Table of minimum optical phonon frequency and density for crystals that contain arsenic

For 8 crystals that contain arsenic, we calculated the minimum optical phonon frequency and density with PET-OMat-S+D3(BJ), using UPET. The results are collected in the table.

```
crystal     structure  min. optical phonon at Γ (cm⁻¹)  density (g/cm³)
InBAsN          P-6m2                          -100.27             4.81
Mg3As2          Pn-3m                           -61.46             3.22
As4Te3S3           Cm                            14.13             5.41
CaMgAsI          Pmm2                            23.74             3.11
K4CdAsP           R3m                            41.44             2.47
Al4GaSb4As         Cm                            48.83             4.44
AlIn2As3         Imm2                            50.45             5.04
BaMg2AsP         P4mm                            75.53             3.42
```

The minimum optical phonon frequency and the density vary here without any evident relation to each other. Among the crystals in the table, 3 contain magnesium. Their mean density is 3.25 g/cm³, compared with 4.43 g/cm³ for all others. Frequencies listed with a minus sign are imaginary frequencies. When one appears, the structure is not stable in the form given here.